# Distance to the site's neighbours, density of states near the Fermi level and substitution energy of rhenium-doped crystals

Here we report the distance to the site's neighbours, density of states near the Fermi level and substitution energy for 10 rhenium-doped crystals, all calculated with r2SCAN using the unnamed code.

| crystal | crystal structure | defect | mean distance to neighbours (Å) | DOS within 0.4 eV of the Fermi level (states/eV per atom) | substitution energy (eV) |
|---|---|---|---|---|---|
| Ta | bcc | Re-doped, cell of 32 atoms | 2.789 | 1.19 | -1.10 |
| MnAl12 | Im-3 | Re-doped, cell of 52 atoms | 2.692 | 0.27 | -0.96 |
| Mn2Al | I4/mmm | Re-doped, cell of 27 atoms | 2.479 | 0.77 | -0.20 |
| Mn3Al10 | P6_3/mmc | Re-doped, cell of 26 atoms | 2.655 | 0.39 | -0.17 |
| Pd | fcc | Re-doped, cell of 27 atoms | 2.711 | 1.46 | -0.10 |
| Ni | fcc | Re-doped, cell of 27 atoms | 2.473 | 1.18 | 0.51 |
| WN | WC type | Re-doped, cell of 36 atoms | 2.376 | 0.41 | 0.72 |
| FeNi3 | Cu3Au type | Re-doped, cell of 32 atoms | 2.526 | 0.67 | 1.37 |
| NbN | WC type | Re-doped, cell of 36 atoms | 2.193 | 0.12 | 3.19 |
| HfN | rock salt | Re-doped, cell of 32 atoms | 2.272 | 0.30 | 4.85 |

In most cases, a crystal whose distance to the site's neighbours is larger has a lower substitution energy. Re-doped Pd breaks the pattern relative to Re-doped Mn2Al. Its distance to the site's neighbours is larger (2.711 Å against 2.479 Å), while its substitution energy is higher (-0.10 eV against -0.20 eV). The mean distance to the site's neighbours is 2.280 Å among the 3 crystals that contain nitrogen and 2.618 Å among the others. The table's largest distance to the site's neighbours belongs to Re-doped Ta (2.789 Å), its smallest to Re-doped NbN (2.193 Å).

The defects are neutral, and their energies refer to atoms exchanged with the pure elements.